# Gap between filled and empty levels and maximum atomic spin moment of selected point defects in crystals that contain nitrogen

Below, 12 point defects in crystals that contain nitrogen with their gap between filled and empty levels and maximum atomic spin moment, each value calculated at the r2SCAN+D3(BJ) level in the unnamed plane-wave code.

| crystal | crystal structure | defect | gap between filled and empty levels (eV) | max. spin moment of an atom (μB) |
|---|---|---|---|---|
| AlBN2 | Pmc2_1 | N vacancy (next to 2 Al and 2 B), cell of 63 atoms | 0.93 | 0.072 |
| Hf3Ge3N8 | Imm2 | C-doped, cell of 28 atoms | 0.61 | 0.390 |
| Sc2GaIn2N5 | Cm | C-doped, cell of 30 atoms | 0.28 | 0.365 |
| Si3N4 | I-43d | Al-doped, cell of 56 atoms | 0.00 | 0.058 |
| GaN | wurtzite | Pt-doped, cell of 36 atoms | 0.83 | 1.178 |
| KMgScN2 | P-4m2 | Mg vacancy, cell of 39 atoms | 0.00 | 0.294 |
| MgGeN2 | Pna2_1 | In-doped, cell of 32 atoms | 0.00 | 0.207 |
| Mg2InSbN4 | Pmn2_1 | Ge-doped, cell of 32 atoms | 0.00 | 0.286 |
| SiGe3Sn2N8 | R3m | Sn vacancy (4-fold site), cell of 27 atoms | 0.00 | 0.688 |
| Ge3N4 | P31c | B-doped, cell of 28 atoms | 0.00 | 0.278 |
| AgBC4N4 | P-43m | Se-doped, cell of 40 atoms | 0.00 | 0.408 |
| AlN | wurtzite | Li-doped, cell of 72 atoms | 0.00 | 0.454 |

The largest maximum atomic spin moment in the table belongs to Pt-doped GaN (1.178 μB), the smallest to Al-doped Si3N4 (0.058 μB). Gap between filled and empty levels and maximum atomic spin moment show no clear relation in this table.